**Crystals of space group R3m: Young's modulus and effective electron mass**

For 6 crystals of space group R3m, the Young's modulus and effective electron mass below were calculated with vdW-DF-C09 in SIESTA.

```json
[
  {"crystal": "Al2TeSe", "Young's modulus (GPa)": 38, "electron mass (mₑ)": 0.40},
  {"crystal": "InBSbP", "Young's modulus (GPa)": 111, "electron mass (mₑ)": 0.33},
  {"crystal": "GaBP2", "Young's modulus (GPa)": 189, "electron mass (mₑ)": 0.31},
  {"crystal": "ZnSiN2", "Young's modulus (GPa)": 232, "electron mass (mₑ)": 0.22},
  {"crystal": "CdPbSeS", "Young's modulus (GPa)": 65, "electron mass (mₑ)": 0.21},
  {"crystal": "Zn2AsI", "Young's modulus (GPa)": 39, "electron mass (mₑ)": 0.10}
]
```

Of these, ZnSiN2 has the highest Young's modulus (232 GPa) and Al2TeSe the lowest Young's modulus (38 GPa). Here the effective electron mass does not follow the Young's modulus in any clear pattern.